Calculated elastic constant C11, elastic constant C33, elastic constant C13 and maximum zone-centre phonon frequency without LO shift for crystals of space group P-3m1

Take 14 crystals of space group P-3m1. Their elastic constant C11, elastic constant C33, elastic constant C13 and maximum zone-centre phonon frequency without LO shift were worked out with SevenNet-l3i5 in SevenNet, and that is what the table shows.

```
crystal       C11 (GPa)  C33 (GPa)  C13 (GPa)  max. phonon at Γ, no LO shift (cm⁻¹)
Hf3V3Al6C10         360        353        111                                854.38
Hf3Ta3Al6C10        375        348        122                                830.11
HfCrN2              267        340         45                                375.66
Hf3Nb3Al6C10        373        330        120                                840.21
Cs3Ta2NbO9          315        306        109                                699.18
AlGaHg2O4           227        298         52                                610.75
LuScAl2O6           284        275        143                                744.61
Ba3ZrSn2O9          262        262         88                                742.20
Al3CuRh             175        252         90                                366.69
Co2IrSi6            191        238        148                                398.11
CrCoTe2             119        137         64                                209.05
Ba2SrO3             122        132         47                                377.93
Cu3AuSn4             91        111         58                                189.68
CdPb2Te3             59         59         31                                113.60
```

The maximum zone-centre phonon frequency without LO shift and the elastic constant C11 go the same way on the whole, in that the higher the one, the higher the other, as a rule rather than without fail. An exception is Hf3V3Al6C10: its maximum zone-centre phonon frequency without LO shift is higher than that of Hf3Ta3Al6C10 (854.38 cm⁻¹ against 830.11 cm⁻¹), yet its elastic constant C11 is lower (360 GPa against 375 GPa). Comparing AlGaHg2O4 with HfCrN2 gives another case that breaks the pattern, since AlGaHg2O4 has the higher maximum zone-centre phonon frequency without LO shift, 610.75 cm⁻¹ compared with 375.66 cm⁻¹, and yet its elastic constant C11 of 227 GPa is lower than the 267 GPa of HfCrN2.